For 10 crystals of space group P-6m2, the Debye temperature, elastic constant C11, mean nearest-neighbour distance and elastic constant C33 were computed with EAM, using LAMMPS 22 Jul 2025. The results are given in the table.

| crystal | elastic Debye temperature (K) | C11 (GPa) | mean nearest-neighbour distance (Å) | C33 (GPa) |
|---|---|---|---|---|
| Co6NiPt | 362.33 | 269 | 2.50 | 360.9 |
| FeCo2Ni | 383.22 | 247 | 2.51 | 306.3 |
| Co2NiCu | 405.79 | 263 | 2.50 | 282.8 |
| Co3Pd | 353.62 | 259 | 2.52 | 282.0 |
| FeCo2Pd | 334.02 | 232 | 2.53 | 260.9 |
| Co3Ag | 337.56 | 224 | 2.52 | 257.6 |
| CoNi4Pd5 | 303.09 | 238 | 2.65 | 244.7 |
| CoNiPd2 | 311.06 | 253 | 2.65 | 243.5 |
| Ni2Pd | 323.21 | 223 | 2.55 | 227.8 |
| CoAg3 | 270.28 | 185 | 2.72 | 197.1 |

The mean nearest-neighbour distance and the Debye temperature tend to move in opposite directions here: a larger mean nearest-neighbour distance usually comes with a lower Debye temperature. FeCo2Ni and Co6NiPt go against this trend. FeCo2Ni has the larger mean nearest-neighbour distance of the two (2.51 Å against 2.50 Å), yet its Debye temperature (383.22 K) is higher than that of Co6NiPt (362.33 K).